Calculated formation energy, volume per atom and density of crystals of space group Imm2

Listed below are the calculated formation energy, volume per atom and density of 10 crystals of space group Imm2. The calculations were done with SevenNet-l3i5 in SevenNet 0.13.0. No calculation is needed for the mean atomic mass, which follows from the formula.

| crystal | formation energy (eV/atom) | volume per atom (Å³) | density (g/cm³) | mean atomic mass (u) |
|---|---|---|---|---|
| Si3SnO8 | -2.25 | 9.1 | 5.0 | 27.58 |
| BaSrZr2O6 | -3.23 | 14.9 | 5.6 | 50.34 |
| BaTi2PbO6 | -2.70 | 13.3 | 6.7 | 53.63 |
| Sr6SiGeO2 | -1.37 | 26.2 | 4.2 | 65.84 |
| ZnCdHgS3 | -0.52 | 24.4 | 5.4 | 79.09 |
| BaAl2In2 | -0.31 | 27.2 | 5.1 | 84.19 |
| Cu2Te | 0.10 | 21.6 | 6.5 | 84.90 |
| In8Sb6AsP | -0.13 | 34.4 | 5.3 | 109.69 |
| NiIr5Si3Ge3 | -0.29 | 15.0 | 12.2 | 110.16 |
| Ag7AuSn | -0.02 | 18.7 | 10.6 | 118.97 |

In most cases, a higher formation energy goes together with a higher mean atomic mass. A comparison of Cu2Te with NiIr5Si3Ge3 runs against this tendency: Cu2Te has a higher formation energy (0.10 eV/atom against -0.29 eV/atom), and yet its mean atomic mass, 84.90 u, is lower than the 110.16 u of NiIr5Si3Ge3. For the 4 crystals that contain oxygen, the mean formation energy comes to -2.39 eV/atom. The other crystals give a mean of -0.20 eV/atom.